Listed here are 12 crystals that contain tantalum with their mean nearest-neighbour distance, density and formation energy, calculated at the PET-MAD-S 1.6 level using UPET 0.3.1. The column of mean atomic masses is derived from the formulas alone.

| crystal | structure | mean nearest-neighbour distance (Å) | density (g/cm³) | formation energy (eV/atom) | mean atomic mass (u) |
|---|---|---|---|---|---|
| TaAu3 | P4/mmm | 2.88 | 18.23 | -0.086 | 193 |
| TaW2 | CdI2 type | 2.77 | 18.36 | -0.071 | 183 |
| TaNbTl6Se8 | P-43m | 2.72 | 6.99 | -0.730 | 133 |
| TaNbMo4 | Cmmm | 2.74 | 11.08 | -0.119 | 110 |
| Ta3NbAs2P2 | Cm | 2.55 | 10.62 | -0.852 | 106 |
| TaWN2 | P-6m2 | 2.19 | 15.60 | -0.724 | 98 |
| TaN | wurtzite | 1.97 | 12.59 | -0.927 | 97 |
| HfTa2NbC4 | R3m | 2.24 | 12.35 | -0.840 | 85 |
| TaNbN2 | P4/mmm | 2.20 | 11.71 | -1.064 | 75 |
| TiTaSi2 | R-3m | 2.54 | 7.18 | -0.313 | 71 |
| Ta2NbSi6 | C2/m | 2.65 | 7.99 | -0.399 | 69 |
| Ta2V3CN4 | I4/mmm | 2.06 | 10.07 | -1.025 | 58 |

At 2.88 Å, the mean nearest-neighbour distance of TaAu3 is the largest in the set. The smallest mean nearest-neighbour distance belongs to TaN, with 1.97 Å. As a tendency, the mean nearest-neighbour distance and the formation energy rise together: the crystals whose mean nearest-neighbour distance is larger are mostly those whose formation energy is higher. The tendency does not hold for TaNbTl6Se8 and TiTaSi2. The mean nearest-neighbour distance is 2.72 Å for TaNbTl6Se8 and 2.54 Å for TiTaSi2, so it is larger for TaNbTl6Se8, whereas the formation energy of TaNbTl6Se8 (-0.730 eV/atom) is lower than that of TiTaSi2 (-0.313 eV/atom). Although the mean nearest-neighbour distance is almost equal for TaNbTl6Se8 (2.72 Å) and TaNbMo4 (2.74 Å), the formation energy is -0.730 eV/atom for TaNbTl6Se8 and -0.119 eV/atom for TaNbMo4.